## Density of states near the Fermi level and maximum atomic spin moment in a set of point defects in crystals that contain zirconium

Here we look at 6 point defects in crystals that contain zirconium. Their density of states near the Fermi level and maximum atomic spin moment were calculated with r2SCAN in GPAW and are given in the table.

| crystal | crystal structure | defect | DOS within 0.4 eV of the Fermi level (states/eV per atom) | max. spin moment of an atom (μB) |
|---|---|---|---|---|
| ZrFe2 | cubic Laves | Zr vacancy, cell of 23 atoms | 0.64 | 2.546 |
| ZrGaCo2 | Heusler | Pb-doped, cell of 32 atoms | 0.47 | 0.939 |
| Zr4Co7Si6 | Im-3m | W-doped, cell of 34 atoms | 0.42 | 0.678 |
| ZrTi2N3 | Immm | 25% Mn | 0.36 | 4.066 |
| ZrN | rock salt | 12.5% V | 0.28 | 1.943 |
| Sr2ZrRuO6 | I4/m | 16.7% F | 0.22 | 0.792 |

For these crystals, the maximum atomic spin moment and the density of states near the Fermi level seem to vary independently of each other. Of the crystals in the table, ZrTi2N3 with 25% Mn has the largest maximum atomic spin moment, at 4.066 μB, and W-doped Zr4Co7Si6 has the smallest maximum atomic spin moment, at 0.678 μB.